**Table of minimum direct gaps for crystals of four elements**

I ran GLLB-SC calculations in GPAW for 9 crystals of four elements, and the table gives the minimum direct gaps that came out of them. The crystal structures used here had already been relaxed with PBEsol. Unlike the other columns, the mean atomic mass follows from the formula alone.

| crystal | structure | minimum direct gap (eV) | mean atomic mass (u) |
|---|---|---|---|
| CuSbSeO | R3m | 1.8 | 70.07 |
| Al4SbAs2P | I-4 | 2.0 | 51.31 |
| Sc2ZrPbO6 | P2_1/c | 2.1 | 48.43 |
| WMo2TeO12 | Cm | 2.2 | 43.46 |
| Al2GaAs2P | Imm2 | 2.5 | 50.75 |
| ZrHfTi2O8 | C222 | 4.4 | 41.12 |
| ZrHfTi2O8 | I-4 | 5.7 | 41.12 |
| CaSc2ZrO6 | P2_1/c | 6.1 | 31.72 |
| BaSrZr2O6 | Pmm2 | 6.5 | 50.34 |

A higher mean atomic mass usually goes with a smaller minimum direct gap here. Compare BaSrZr2O6 with ZrHfTi2O8 (C222). Although BaSrZr2O6 has the higher mean atomic mass, 50.34 u against 41.12 u, its minimum direct gap of 6.5 eV is larger than that of ZrHfTi2O8 (C222), 4.4 eV. The mean atomic mass of Al4SbAs2P (51.31 u) is close to that of BaSrZr2O6 (50.34 u). Their minimum direct gaps, however, differ clearly, at 2.0 eV and 6.5 eV.